For 7 crystals that contain germanium, the band gap on the k-point mesh, formation energy and maximum atomic spin moment were calculated with PBE+U using VASP 6.6.1. The values are given below. Gaps under 0.1 eV are given as zero. Not all of these crystals are necessarily accessible in practice. Such calculations cannot show this, and some of the structures are hypothetical.

```
crystal     structure  gap on the k-point mesh (eV)  formation energy (eV/atom)  max. spin moment of an atom (μB)
Eu2Ge4Sn3        Cmce                          0.00                       -0.25                              6.74
Eu2Zn6Ge3       P-62m                          0.00                       -0.34                              6.73
Gd2AlGe6         C2/m                          0.00                       -0.40                              6.92
Eu2Co3Ge5        Ibam                          0.00                       -0.40                              6.67
Rb4FeGe2O7        P-1                          2.04                       -1.98                              3.73
Sr2Ni2GeO7       P2_1                          1.65                       -2.06                              2.07
Ba2CoGe2O7    P-42_1m                          2.46                       -2.52                              2.70
```

A higher formation energy mostly goes together with a smaller band gap on the k-point mesh in this table. A counterexample is given by Rb4FeGe2O7 and Sr2Ni2GeO7. Although Rb4FeGe2O7 has the higher formation energy (-1.98 eV/atom against -2.06 eV/atom), a larger band gap on the k-point mesh is obtained for it (2.04 eV against 1.65 eV). The highest formation energy in the table is found for Eu2Ge4Sn3 (-0.25 eV/atom), and the lowest formation energy for Ba2CoGe2O7 (-2.52 eV/atom). The mean formation energy is -2.19 eV/atom for the 3 crystals that contain oxygen and -0.35 eV/atom for all others in the table.